**Worked example: elastic constant C13 and minimum optical phonon frequency of crystals that contain sulfur**

Consider 8 crystals that contain sulfur. For each of them, elastic constant C13 and minimum optical phonon frequency were calculated with PBEsol, using VASP, and the results are collected in the table.

\begin{tabular}{lrrr}
\hline
crystal & structure & C13 (GPa) & min. optical phonon at Γ (cm⁻¹) \\
\hline
ZrHfS4 & I-4m2 & 23.2 & 30.7 \\
Mg3Be2Se4S & I-4m2 & 49.4 & 42.2 \\
Cd3HgSe2S2 & P3m1 & 40.5 & 23.8 \\
Zn2Cd4Se3S3 & P3m1 & 42.3 & 24.0 \\
HgS & wurtzite & 43.6 & 24.7 \\
BaCu2S2 & I4/mmm & 53.0 & 76.8 \\
MgSnPbS3 & P3m1 & 50.5 & 56.4 \\
ScBS3 & R-3c & 55.7 & 56.1 \\
\hline
\end{tabular}

Of all entries, ScBS3 shows the highest elastic constant C13 (55.7 GPa), while ZrHfS4 shows the lowest (23.2 GPa). If the rows are compared pairwise, the one with the higher minimum optical phonon frequency usually also has the higher elastic constant C13. Compare ZrHfS4 with Zn2Cd4Se3S3. With 30.7 cm⁻¹ against 24.0 cm⁻¹, ZrHfS4 has the higher minimum optical phonon frequency, and still its elastic constant C13 is lower: 23.2 GPa against 42.3 GPa. Not all of the crystals here need be makeable, and calculations of this kind cannot settle that. Some exist only on paper.